The table lists density of states near the Fermi level and degree of spin polarisation near the Fermi level for 10 crystals that contain iridium, calculated with LDA in SIESTA 5.4.2. Before these calculations, the structures were relaxed with PBE. Calculations like these leave open whether every crystal can be made, and a few of them exist only on paper.

```
crystal,structure,DOS within 0.2 eV of the Fermi level (states/eV per atom),degree of spin polarisation (%)
MnAuIr2,Pmm2,1.005,1
Co2IrRu,P4/mmm,1.465,5
Co2AgIr,P3m1,0.915,9
Co3IrSi4,Pm,0.488,12
Co2Ir,C2/m,1.522,17
Co3Ir2,Immm,1.350,24
Co3Ir,R-3m,1.490,27
Fe2Ni3Pd2Ir,Pmm2,0.945,33
Li2IrWO6,R-3,0.551,41
Co2PdIrGe2,P-6m2,1.141,47
```

In this table, the degree of spin polarisation near the Fermi level and the density of states near the Fermi level are not related in any clear way. The 7 crystals that contain cobalt have a mean density of states near the Fermi level of 1.196 states/eV per atom. The others average 0.834 states/eV per atom. Of all entries, Co2Ir has the highest density of states near the Fermi level (1.522 states/eV per atom) and Co3IrSi4 the lowest density of states near the Fermi level (0.488 states/eV per atom).